Calculations with SevenNet-l3i5+D3(BJ) in SevenNet 0.13.0 gave the longitudinal speed of sound, formation energy and Poisson's ratio of the 15 crystals that contain nitrogen shown below.

| crystal | structure | longitudinal speed of sound (km/s) | formation energy (eV/atom) | Poisson's ratio |
|---|---|---|---|---|
| YSc4N5 | C2/m | 8.9 | -2.04 | 0.2151 |
| Sc4AlN5 | C2/m | 9.6 | -1.91 | 0.2322 |
| RbGaH8N4 | P4/n | 3.2 | -0.44 | 0.2352 |
| Sc8AlGaN10 | R-3m | 9.0 | -1.83 | 0.2619 |
| Mg2SiGeN4 | Pc | 8.7 | -1.03 | 0.2672 |
| Al2GaB3N6 | Cm | 8.5 | -0.87 | 0.2815 |
| SiGe2Sn3N8 | Cm | 7.2 | -0.14 | 0.2832 |
| Ga3InN4 | P-43m | 6.5 | -0.42 | 0.2992 |
| Ga2InN3 | P6_3mc | 6.3 | -0.35 | 0.3003 |
| Si4GeSnN8 | Pm | 8.0 | -0.76 | 0.3050 |
| ScBe2N2Cl | P-6m2 | 9.0 | -1.26 | 0.3050 |
| Ag2C2SN2O | Pm | 2.5 | 0.01 | 0.3342 |
| Sc3AlGa2N6 | Cm | 7.2 | -1.30 | 0.3401 |
| YGaIn4N6 | P3 | 5.6 | -0.37 | 0.3420 |
| Y3AlGa2N6 | Cm | 6.1 | -1.12 | 0.3664 |

Ag2C2SN2O shows the highest formation energy of the set, 0.01 eV/atom, and YSc4N5 the lowest, -2.04 eV/atom. Crystals with a higher longitudinal speed of sound tend to have a lower formation energy. An exception is SiGe2Sn3N8. With a higher longitudinal speed of sound than RbGaH8N4 (7.2 km/s and 3.2 km/s), it has the higher formation energy (-0.14 eV/atom and -0.44 eV/atom). For the 5 entries that contain scandium, the mean formation energy comes to -1.67 eV/atom. For the rest it is -0.55 eV/atom.